**Crystals of space group Imm2 compared by formation energy and minimum direct gap**

This entry covers 13 crystals of space group Imm2. Their formation energy and minimum direct gap were calculated with TPSS, using VASP.

```
crystal   formation energy (eV/atom)  minimum direct gap (eV)
Al3P2N                         -0.77                     0.43
Cd3Te2Se                       -0.47                     0.67
Al3SbP2                        -0.43                     0.76
Ga3As2P                        -0.36                     0.86
Zn3Te2Se                       -0.49                     1.23
Al3AsP2                        -0.59                     1.64
Al3As2P                        -0.54                     1.65
Mg3Te2Se                       -1.05                     2.38
SnSiO4                         -2.11                     2.97
TiSiO4                         -2.93                     3.87
SiGeO4                         -2.17                     3.90
HfSiO4                         -3.11                     5.13
SiCO4                          -1.75                     5.87
```

Ga3As2P has the highest formation energy in the table, at -0.36 eV/atom. HfSiO4 has the lowest, at -3.11 eV/atom. In this table, the formation energy tends to be lower where the minimum direct gap is larger.

Compare Ga3As2P with Al3P2N. The minimum direct gap of Ga3As2P is larger, at 0.86 eV versus 0.43 eV. Its formation energy, at -0.36 eV/atom versus -0.77 eV/atom, is higher all the same. Likewise, SiCO4 has a larger minimum direct gap than TiSiO4, at 5.87 eV compared with 3.87 eV. Its formation energy of -1.75 eV/atom is nevertheless higher than the -2.93 eV/atom of TiSiO4. The 5 crystals that contain oxygen have a mean formation energy of -2.41 eV/atom. The others have a mean of -0.59 eV/atom.